Using PBEsol in VASP, we computed the minimum optical phonon frequency, effective hole mass and Debye temperature of 6 crystals of space group Pm. The table summarizes these results.

```
crystal,min. optical phonon at Γ (cm⁻¹),hole mass (mₑ),elastic Debye temperature (K)
GeSnS2,37,0.245,273.8
Zn3CdSeS3,44,0.352,287.4
MgZnCd2O4,67,0.358,302.9
Al3InAs4,44,0.215,326.8
Al3GaAs2P2,72,0.256,421.3
ScAlIn2N4,90,0.476,458.0
```

At 0.476 mₑ, ScAlIn2N4 shows the largest effective hole mass of the set. Al3InAs4 shows the smallest, with 0.215 mₑ. A higher minimum optical phonon frequency usually goes with a larger effective hole mass in this set. An exception appears for Al3InAs4 and GeSnS2. Their minimum optical phonon frequencies are 44 cm⁻¹ and 37 cm⁻¹, so the minimum optical phonon frequency of Al3InAs4 is higher. Their effective hole masses are 0.215 mₑ and 0.245 mₑ, so the effective hole mass of Al3InAs4 is smaller.